Crystals of space group R-3m that contain bismuth: computed band gap and mean nearest-neighbour distance

We calculate the band gap and mean nearest-neighbour distance of 7 crystals of space group R-3m that contain bismuth with PBEsol, using the unnamed plane-wave code, and collect the results in the table below.

| crystal | band gap (eV) | mean nearest-neighbour distance (Å) |
|---|---|---|
| LiBiO2 | 1.109 | 2.36 |
| TlBi | 0.000 | 3.45 |
| KBiO2 | 0.859 | 2.51 |
| TlBiSe2 | 0.000 | 3.01 |
| AgBiS2 | 0.338 | 2.75 |
| NaBiO2 | 0.913 | 2.44 |
| RbBiO2 | 0.760 | 2.54 |

The band gap and the mean nearest-neighbour distance tend to run in opposite directions: where the band gap is larger, the mean nearest-neighbour distance is usually smaller. Averaging over the 4 crystals that contain oxygen, we obtain a band gap of 0.910 eV. The remaining crystals average 0.113 eV. Going down the group in the series LiBiO2 1.109 eV, NaBiO2 0.913 eV, KBiO2 0.859 eV, RbBiO2 0.760 eV, we see the band gap decrease step by step.